Calculated formation energy and minimum optical phonon frequency of crystals of four elements

The table lists the formation energy and minimum optical phonon frequency of 13 crystals of four elements, calculated with MACE-MPA-0 in MACE 0.3.16.

| crystal | structure | formation energy (eV/atom) | min. optical phonon at Γ (cm⁻¹) |
|---|---|---|---|
| CaHfAl2O6 | I-42m | −3.1936 | −241 |
| Mg2TaAlO6 | Fm-3m | −2.6518 | −300 |
| CaZn2TeS2 | Imm2 | −0.9425 | 28 |
| GaFeNiPt | F-43m | −0.2787 | 107 |
| La2MgHfO6 | R-3 | −3.5055 | −50 |
| Cd2Co3Ni3C2 | P4mm | 0.0867 | 84 |
| MgCu2SiO4 | P-3m1 | −1.5218 | 78 |
| LiScPb2O6 | P-31m | −1.7255 | 45 |
| TiFeCoNi | Pmm2 | −0.1916 | 141 |
| Ti2AlAuO6 | P4/mmm | −1.9538 | −337 |
| K2TiPbO4 | I-4m2 | −1.7641 | −453 |
| Zr2GeSnO8 | Amm2 | −2.5030 | 52 |
| EuZn2AlPt | Imm2 | −0.5966 | 69 |

The highest minimum optical phonon frequency in the table is that of TiFeCoNi, 141 cm⁻¹, and the lowest is that of K2TiPbO4, −453 cm⁻¹. Crystals with a higher minimum optical phonon frequency mostly also have a higher formation energy. One exception is La2MgHfO6. Its minimum optical phonon frequency is higher than that of K2TiPbO4 (−50 cm⁻¹ against −453 cm⁻¹), but its formation energy, −3.5055 eV/atom, is lower than that of K2TiPbO4, −1.7641 eV/atom. CaHfAl2O6 and Ti2AlAuO6 also deviate from the trend: CaHfAl2O6 has the higher minimum optical phonon frequency (−241 cm⁻¹ against −337 cm⁻¹), but its formation energy is lower (−3.1936 eV/atom against −1.9538 eV/atom).

A negative number in the column of phonon frequencies stands for an imaginary frequency. Such a frequency means that this form of the structure is not stable. Not all of these crystals are necessarily possible to make, and this is not shown by calculations of this kind. Some exist only on paper.